**Computed bulk modulus, volume per atom and shear modulus for crystals of space group P-6m2**

We calculated the bulk modulus, volume per atom and shear modulus of 15 crystals of space group P-6m2 with SevenNet-0, running the calculations in SevenNet. The table gathers the results. Unlike the other values, the mean atomic mass is simply worked out from the formula of each crystal.

```
crystal    bulk modulus (GPa)  volume per atom (Å³)  mean atomic mass (u)  shear modulus (GPa)
FeCo9                  111.28                  10.9                    59                 70.2
Mn4AlGaC2              169.26                  11.2                    43                 45.8
Ti3TaCN3               220.68                  11.8                    47                 44.9
LuSc2AlO6              166.20                  12.1                    39                 67.7
CoNi2Pd                195.24                  12.2                    71                 61.1
MgIn2SnO6              132.69                  13.1                    47                 31.3
Cu7Ir                  126.38                  13.5                    80                 28.0
YAlNi4                 136.47                  14.2                    58                 60.0
TiNbAlC                145.86                  14.4                    45                 56.2
Ca2ZnO3                 90.42                  15.1                    32                 31.6
KMg4AsO3                47.09                  19.3                    29                 20.7
Hf2V                   105.76                  19.5                   136                 20.5
ZrHf4Al3               110.37                  20.2                   111                 24.1
Zr3Hf4Al                99.10                  22.0                   127                 12.8
NaLiHg                  12.66                  24.6                    77                  6.3
```

There is a tendency here, though not a strict law. A higher shear modulus generally goes with a smaller volume per atom. CoNi2Pd and Mn4AlGaC2 run against this tendency. CoNi2Pd has the higher shear modulus of the two (61.1 GPa and 45.8 GPa), while its volume per atom is larger (12.2 Å³ and 11.2 Å³). The highest shear modulus belongs to FeCo9 (70.2 GPa), the lowest to NaLiHg (6.3 GPa).